The following table summarizes the density and mean nearest-neighbour distance of 15 crystals that contain aluminium, as calculated with the chgnet package at the CHGNet 0.3.0 level. The mean atomic mass in the table is not a result of the calculations but follows directly from the chemical formula.

| crystal | mean atomic mass (u) | density (g/cm³) | mean nearest-neighbour distance (Å) |
|---|---|---|---|
| AlAg6Bi (Pmm2) | 110.40 | 9.4 | 2.9076 |
| Al3Cu (C2/m) | 36.12 | 4.0 | 2.6288 |
| AlCoAg (P3m1) | 64.59 | 7.4 | 2.5629 |
| AlIn2SbP2 (Imm2) | 73.39 | 4.5 | 2.5295 |
| Al3InAs4 (Amm2) | 61.93 | 4.1 | 2.5042 |
| Al4Ni3Pt (R3) | 59.89 | 7.6 | 2.4545 |
| AlGa2InP4 (I-42m) | 50.64 | 3.8 | 2.4030 |
| Mn3Al (Pm-3n) | 47.95 | 6.8 | 2.3419 |
| Be4AlCu (F-43m) | 21.10 | 3.6 | 2.2924 |
| Y3AlO6 (R3) | 38.97 | 5.0 | 2.0520 |
| AlB3P4 (P-43m) | 22.91 | 2.8 | 2.0474 |
| Sc2AlIn3N6 (P1) | 45.45 | 5.2 | 2.0374 |
| AlGaCu2O4 (Pnnm) | 35.97 | 5.5 | 1.8938 |
| VAlO4 (I-4m2) | 23.65 | 3.7 | 1.8892 |
| Al3As2PO12 (C2) | 25.21 | 2.8 | 1.6652 |

Of all entries, AlAg6Bi shows the largest mean nearest-neighbour distance (2.9076 Å) and Al3As2PO12 the smallest (1.6652 Å). A higher mean atomic mass is generally accompanied by a larger mean nearest-neighbour distance, although the trend is not strict. An exception is found for Al4Ni3Pt and Al3Cu. The mean atomic mass of Al4Ni3Pt is higher (59.89 u against 36.12 u), yet its mean nearest-neighbour distance is smaller (2.4545 Å against 2.6288 Å). For Al3Cu and AlGaCu2O4, the mean atomic mass is practically identical, at 36.12 u and 35.97 u, whereas the mean nearest-neighbour distance differs markedly, at 2.6288 Å and 1.8938 Å.